Computed density and lattice parameter c for crystals of space group Cmmm

Using LDA+U as implemented in SIESTA, we obtain the density and lattice parameter c of 8 crystals of space group Cmmm, shown in the table.

\begin{tabular}{lrr}
\hline
crystal & density (g/cm³) & c (Å) \\
\hline
SiGeO4 & 5.35 & 2.79 \\
TiSiO4 & 4.29 & 2.80 \\
TiGeO4 & 5.15 & 2.92 \\
SnSiO4 & 5.92 & 2.97 \\
HfGeO4 & 8.07 & 3.04 \\
MnSnO4 & 6.21 & 3.07 \\
GeSnO4 & 6.56 & 3.08 \\
MnPbO4 & 7.83 & 3.16 \\
\hline
\end{tabular}

With 8.07 g/cm³, HfGeO4 tops the table in density, and TiSiO4 comes last with 4.29 g/cm³. A higher density largely goes together with a larger lattice parameter c, though not for every pair of crystals.

Compared with GeSnO4, HfGeO4 has a higher density (8.07 g/cm³ against 6.56 g/cm³) but a smaller lattice parameter c (3.04 Å against 3.08 Å), contrary to the trend. Averaged over the 3 crystals that contain silicon, the density is 5.19 g/cm³, compared with 6.76 g/cm³ for the rest.